Maximum zone-centre phonon frequency without LO shift and volume per atom across crystals that contain cerium

For this table we took 9 crystals that contain cerium and ran MACE-MPA-0 calculations in MACE to get their maximum zone-centre phonon frequency without LO shift and volume per atom.

```
crystal             max. phonon at Γ, no LO shift (cm⁻¹)  volume per atom (Å³)
Ce2ZrCoO6 (Fm-3m)                                 747.68                  13.1
CeAsO4 (I4_1/a)                                   692.83                  13.3
Ba2CeSnO6 (P4/mmm)                                651.92                  16.2
SrCeO3 (P3m1)                                     492.34                  15.7
CeO2 (fluorite)                                   409.83                  13.6
CeTi2Si2Sb (P4mm)                                 285.41                  20.4
CeAsP (P4/nmm)                                    225.96                  21.5
CeIr5 (P6/mmm)                                    188.52                  17.7
Ce2InCoAg (Pmc2_1)                                150.14                  22.9
```

We saw maximum zone-centre phonon frequency without LO shift run against volume per atom in the main, so that a larger volume per atom usually went with a lower maximum zone-centre phonon frequency without LO shift. An exception we marked was Ba2CeSnO6. Its volume per atom of 16.2 Å³ was larger than the 13.6 Å³ of CeO2, but its maximum zone-centre phonon frequency without LO shift of 651.92 cm⁻¹ came out higher than the 409.83 cm⁻¹ of CeO2. Among the 5 crystals that contain oxygen, the average volume per atom was 14.4 Å³, against 20.6 Å³ among all the others.